The table below lists the distance to the site's neighbours and change in volume per atom of 7 point defects in crystals that contain oxygen, calculated with PET-OMat-S+D3(BJ) in UPET.

| crystal | crystal structure | defect | mean distance to neighbours (Å) | change in volume (%) |
|---|---|---|---|---|
| SiGeO4 | P2_1/c | 25% Sb | 1.9725 | 6.5 |
| LuYO3 | P3m1 | Ba-doped, +1% biaxial strain in the (0001) plane, cell of 30 atoms | 2.5270 | 3.7 |
| SrTiO3 | cubic perovskite | 12.5% V | 1.9452 | -0.4 |
| HfSiO4 | I4_1/amd | Ir-doped, cell of 48 atoms | 1.8724 | 2.0 |
| Si3GeO8 | Immm | Al-doped, cell of 48 atoms | 1.8719 | 0.1 |
| TiSi2O6 | C222 | 4.17% N | 1.6670 | -1.7 |
| HfTiO4 | F-43m | Er-doped, cell of 24 atoms | 2.0906 | 3.2 |

On the whole, distance to the site's neighbours increases along with change in volume per atom: where the change in volume per atom is larger, the distance to the site's neighbours is usually larger too. An exception is found for SiGeO4 with 25% Sb and Ba-doped LuYO3: SiGeO4 with 25% Sb has the larger change in volume per atom of the two (6.5 % against 3.7 %), yet its distance to the site's neighbours is smaller (1.9725 Å against 2.5270 Å).